Calculated elastic constant C33, transverse speed of sound and longitudinal speed of sound of crystals of three elements

The table below gives the elastic constant C33, transverse speed of sound and longitudinal speed of sound of 18 crystals of three elements, which I calculated with PET-OMat-S in UPET 0.3.1.

```
crystal             C33 (GPa)  transverse speed of sound (km/s)  longitudinal speed of sound (km/s)
Ti2SiC (R-3m)           303.8                             4.362                                7.88
Si6Ge7Sn (R3)           146.5                             3.398                                5.63
ZnGeN2 (R3m)            288.0                             3.681                                6.53
Cr5AlSi4 (P4/mmm)       147.2                             2.545                                5.74
HfSi2C3 (P3m1)          411.6                             3.503                                6.69
SrCu2S2 (I4/mmm)        126.4                             2.298                                4.64
In3SbP2 (P3m1)           92.3                             2.207                                4.00
Mn2Fe5Co3 (P4/mmm)      243.3                             3.133                                5.92
Ni3SeO6 (R3)            252.3                             3.757                                6.81
Ti3Co4Rh (R-3m)         283.2                             2.519                                5.62
SrSnSe2 (R-3m)           69.2                             2.250                                3.93
GaNiCu (P3m1)           245.7                             2.115                                4.61
LaPd2Ge3 (P6/mmm)       156.9                             1.545                                3.85
Zn4Se3S (P3m1)          113.5                             2.403                                4.43
Ni2RuGe6 (P-3m1)        164.5                             1.887                                4.46
Si2SnC3 (P3m1)          417.3                             5.255                                8.52
MnGeO3 (R3c)            254.5                             4.013                                7.13
Al3Ni2Ag (P4/mmm)       154.2                             2.886                                5.65
```

Crystals with a higher elastic constant C33 mostly have a higher longitudinal speed of sound as well. The tendency does not hold for GaNiCu and Cr5AlSi4. Although GaNiCu has the higher elastic constant C33, 245.7 GPa compared with 147.2 GPa, its longitudinal speed of sound of 4.61 km/s is lower than the 5.74 km/s of Cr5AlSi4.